**Entropy at 298 K, heat capacity at 300 K and Grüneisen parameter in a set of crystals of space group Immm**

All 9 crystals of space group Immm in the table were run with PET-OMAD-S in UPET, and the columns give entropy at 298 K, heat capacity at 300 K and Grüneisen parameter.

\begin{tabular}{lrrr}
\hline
crystal & entropy at 298 K (J/(K·mol of atoms)) & isobaric heat capacity at 300 K (J/(K·mol of atoms)) & Grüneisen parameter at 300 K \\
\hline
SiGe3O8 & 13 & 17 & 1.261 \\
ZrTa2C3 & 20 & 19 & 1.734 \\
CoW2B2 & 20 & 20 & 1.699 \\
WSn3O8 & 21 & 21 & 2.033 \\
NiCu2 & 30 & 24 & 2.057 \\
VPd2 & 31 & 24 & 2.161 \\
NbPd2 & 34 & 24 & 2.480 \\
Ca5Se4S & 34 & 24 & 1.491 \\
TaPd2 & 36 & 24 & 2.320 \\
\hline
\end{tabular}

For SiGe3O8 the Grüneisen parameter is 1.261, the smallest in the set, whereas NbPd2 reaches 2.480, the largest. There is a tendency for heat capacity at 300 K and Grüneisen parameter to rise together: where the heat capacity at 300 K is higher, the Grüneisen parameter is usually larger too. Against the tendency, Ca5Se4S and WSn3O8 stand the other way round in Grüneisen parameter: Ca5Se4S has the higher heat capacity at 300 K (24 J/(K·mol of atoms) vs. 21 J/(K·mol of atoms)), but a Grüneisen parameter of 1.491, which is smaller than 2.033. Going down the group in VPd2 2.161, NbPd2 2.480, TaPd2 2.320, the Grüneisen parameter doesn't change in one direction all the way. The 3 crystals that contain palladium have a mean Grüneisen parameter of 2.320, the others one of 1.712.